### Computed values of lattice parameter a and density in crystals of space group R3 that contain sulfur

The workflow computed lattice parameter a and density for 8 crystals of space group R3 that contain sulfur. It used Stillinger-Weber as the method and LAMMPS as the program. The results are collected in the following table. Mean atomic masses are taken from the chemical formulas. They are not outputs of the calculations.

| crystal | a (Å) | density (g/cm³) | mean atomic mass (u) |
|---|---|---|---|
| Hg6Se5S | 7.40 | 8.172 | 135.9 |
| Cd6Se5S | 7.37 | 5.605 | 91.8 |
| Cd6TeSeS4 | 7.32 | 5.232 | 84.1 |
| Zn5CdSe4S2 | 6.92 | 5.025 | 68.3 |
| Zn3Se2S | 6.84 | 4.888 | 64.4 |
| ZnCd5S6 | 7.06 | 4.736 | 68.3 |
| Zn3SeS2 | 6.75 | 4.469 | 56.5 |
| Zn2CdS3 | 6.82 | 4.381 | 56.6 |

As a rule, the lattice parameter a is larger in crystals whose mean atomic mass is higher. Of all crystals in the table, Hg6Se5S has the largest lattice parameter a, with 7.40 Å. Zn3SeS2 has the smallest, with 6.75 Å. The mean lattice parameter a is 6.88 Å for the 5 crystals that contain zinc and 7.36 Å for all others.